Calculated values of elastic constant C13 and density of states near the Fermi level are given for 6 crystals that contain lead. All calculations were carried out in CP2K at the PBE level.

| crystal | structure | C13 (GPa) | DOS within 0.2 eV of the Fermi level (states/eV per atom) |
|---|---|---|---|
| Y6SnPb | P4/mmm | 39 | 1.495 |
| WPb2 | P6_422 | 78 | 0.672 |
| LaSnPb2 | P4/mmm | 41 | 0.627 |
| SiPb3 | R3m | 23 | 0.262 |
| LiPbP | P4_2/mmc | 24 | 0.176 |
| YPbPS | P4/mmm | 21 | 0.049 |

Of the crystals listed, WPb2 has the highest elastic constant C13, 78 GPa, and YPbPS has the lowest elastic constant C13, 21 GPa. A broad positive relation between elastic constant C13 and density of states near the Fermi level is observed: a higher elastic constant C13 mostly goes with a higher density of states near the Fermi level. A counterexample is WPb2, whose elastic constant C13 (78 GPa) is higher than that of Y6SnPb (39 GPa) but whose density of states near the Fermi level (0.672 states/eV per atom) is lower than the value for Y6SnPb (1.495 states/eV per atom).